## Crystals of space group I4/mmm: formation energy, volume per atom and density

The calculations used r2SCAN+SOC as implemented in the unnamed plane-wave code. They were carried out for 9 crystals of space group I4/mmm. The table gives the resulting formation energy, volume per atom and density.

```
crystal,formation energy (eV/atom),volume per atom (Å³),density (g/cm³)
AlCu5Hg2,-0.0023,14.048,11.0
TiIn2,-0.0611,21.067,7.3
Zn2AlCu5,-0.1459,12.252,8.1
Ag3Pt,0.0093,16.621,13.0
HfW2N3,-0.4619,10.883,15.0
TiW2N3,-0.5644,10.229,12.4
ZrW2N3,-0.4651,10.729,12.9
Hf4CN2,-1.4258,13.517,13.2
LiHf2,0.1678,20.740,9.7
```

Where the formation energy is higher, the volume per atom is mostly larger too. Compare Ag3Pt with TiIn2. Ag3Pt has the higher formation energy of the two, 0.0093 eV/atom against −0.0611 eV/atom. Its volume per atom is still smaller, 16.621 Å³ against 21.067 Å³. This pair is an exception. The largest volume per atom in the table belongs to TiIn2, with 21.067 Å³. The smallest belongs to TiW2N3, with 10.229 Å³.